Computed electron affinity, minimum direct gap and ionisation energy for films that contain oxygen

We calculated the electron affinity, minimum direct gap and ionisation energy of 13 films that contain oxygen with PBE+D3 in GPAW 26.7.0 and list the results below. Geometries come from a separate, earlier relaxation with PBEsol.

| crystal | crystal structure | film | electron affinity (eV) | minimum direct gap (eV) | ionisation energy (eV) |
|---|---|---|---|---|---|
| SiO2(0001) | P3_221 | 7.3 Å | 4.8 | 3.7 | 8.48 |
| Sn3PbO8(100) | Cmmm | 6.8 Å | 6.5 | 1.0 | 7.52 |
| BeO(001) | P4_2/mnm | 6.7 Å | 1.6 | 5.3 | 6.88 |
| BiAsO4(001) | I4_1/a | 11.6 Å | 4.4 | 2.7 | 6.87 |
| GeTe2O6(010) | P2_1/c | 13.8 Å | 4.0 | 2.4 | 6.44 |
| AgIO4(100) | I-42m | 7.8 Å | 6.0 | 0.5 | 6.41 |
| Lu2O3(0001) | P-3m1 | 16.9 Å | 2.5 | 3.9 | 6.35 |
| CeO2(111) | fluorite | 6.2 Å | 4.3 | 2.0 | 6.20 |
| CdO(110) | zinc blende | 5.4 Å | 4.7 | 0.8 | 5.52 |
| Al3Cu2AgO6(100) | C2/m | 12.9 Å | 5.0 | 0.5 | 5.46 |
| GaInO3(0001) | R-3 | 4.7 Å | 4.0 | 1.4 | 5.33 |
| TeO2(001) | P4_32_12 | 9.3 Å | 2.8 | 2.7 | 5.26 |
| Bi2SeO2(101) | I4/mmm | 11.1 Å | 3.2 | 1.5 | 4.57 |

Crystals with a larger electron affinity tend to have a smaller minimum direct gap. Compared with Bi2SeO2(101), SiO2(0001) has a larger electron affinity (4.8 eV against 3.2 eV) but a larger minimum direct gap (3.7 eV against 1.5 eV), contrary to the trend.